## Table of minimum direct gaps for crystals that contain oxygen

Calculations with LDA in PySCF gave the minimum direct gaps shown here. The table contains 13 crystals that contain oxygen. Atomic positions and cells were relaxed beforehand with rev-vdW-DF2. The mean atomic mass follows directly from the formula of each crystal.

```
crystal          minimum direct gap (eV)  mean atomic mass (u)
PbO (P4/nmm)                       1.946                111.60
SnPb3O4 (Pmm2)                     1.911                100.54
CdPb3O4 (P4mm)                     1.490                 99.75
SnPbO2 (P4mm)                      1.722                 89.48
SnPbO2 (P4/nmm)                    1.630                 89.48
CdSnO2 (P4mm)                      1.138                 65.78
LiBiO2 (P4mm)                      1.641                 61.98
GeSn3O4 (Cm)                       1.526                 61.59
Ge3Sn5O8 (Cm)                      1.503                 58.71
Ge3SnO4 (Pm)                       1.559                 50.07
MgSnO2 (P4mm)                      1.978                 43.75
LiAsO2 (P4mm)                      1.671                 28.46
LiPO2 (P4mm)                       1.501                 17.48
```

No clear link between the minimum direct gap and the mean atomic mass appears in these data. The largest value of the minimum direct gap is 1.978 eV, for MgSnO2. The smallest is 1.138 eV, for CdSnO2. CdPb3O4 and Ge3Sn5O8 agree closely in minimum direct gap, with 1.490 eV and 1.503 eV. They differ clearly in mean atomic mass, with 99.75 u and 58.71 u.